**Minimum optical phonon frequency, static permittivity, band gap and birefringence in crystals that contain tellurium**

Here we compare 8 crystals that contain tellurium. We calculate their minimum optical phonon frequency, static permittivity, band gap and birefringence with r2SCAN, using the unnamed code.

```
crystal,min. optical phonon at Γ (cm⁻¹),static relative permittivity,band gap (eV),"birefringence, extraordinary less ordinary index"
MgTe (wurtzite),41.6,7.3,3.163,0.02
Be5CdTe6 (P31m),56.7,8.7,2.387,0.02
Mg5CdTe6 (P31m),38.4,7.7,2.726,0.02
Mg4TeSe3 (Pm-3m),63.5,26.4,1.854,0.00
Mg3ZnTe4 (P-43m),57.9,8.1,2.419,0.00
Mg2AlAgTe4 (I-42m),40.6,8.2,2.307,-0.05
Ga2TeS2 (I4_1md),52.9,8.4,2.485,-0.08
Al2TeSe4 (I4/m),90.3,16.7,1.714,-0.62
```

On the whole, the crystals with the larger band gap have the lower static permittivity. The tendency fails for Be5CdTe6 against Mg2AlAgTe4: the band gap of Be5CdTe6 is larger (2.387 eV versus 2.307 eV), and still its static permittivity is higher (8.7 versus 8.2). We find the highest static permittivity for Mg4TeSe3, at 26.4, and the lowest static permittivity for MgTe, at 7.3.